For 10 crystals of four elements, the effective electron mass, effective hole mass, volume per atom and density were calculated with r2SCAN in VASP and are given below.

\begin{tabular}{lrrrr}
\hline
crystal & electron mass (mₑ) & hole mass (mₑ) & volume per atom (Å³) & density (g/cm³) \\
\hline
AlAgHg2Te4 (I-42m) & 0.1 & 0.13 & 33.0 & 6.6 \\
MgZnCdO3 (P2\_1/m) & 0.2 & 0.94 & 10.8 & 6.4 \\
YSc2In2N5 (R-3m) & 0.4 & 0.44 & 12.6 & 6.3 \\
Cd4HgTeSe4 (Cm) & 0.1 & 0.17 & 30.2 & 6.0 \\
Ca2NbBiO6 (I4/m) & 0.6 & 0.45 & 14.1 & 5.6 \\
Cd4TeSe2S (P1) & 0.1 & 0.29 & 29.5 & 5.4 \\
Zn2AlAgSe4 (I-42m) & 0.1 & 0.40 & 23.6 & 5.1 \\
Al3GaSbAs3 (Pm) & 0.1 & 0.25 & 24.4 & 4.2 \\
Al3Ga2As3P2 (R3m) & 0.3 & 0.25 & 21.8 & 3.9 \\
Cs2SnPbCl6 (Fm-3m) & 0.2 & 0.16 & 35.4 & 3.8 \\
\hline
\end{tabular}

Of all entries, the volume per atom is largest for Cs2SnPbCl6, at 35.4 Å³, and smallest for MgZnCdO3, at 10.8 Å³. A larger volume per atom mostly goes with a smaller effective hole mass. Cd4TeSe2S has a larger volume per atom than Al3Ga2As3P2, 29.5 Å³ against 21.8 Å³, but a larger effective hole mass, 0.29 mₑ against 0.25 mₑ. This runs against the trend. The 3 crystals that contain tellurium have a mean volume per atom of 30.9 Å³. For the others, the mean is 20.4 Å³.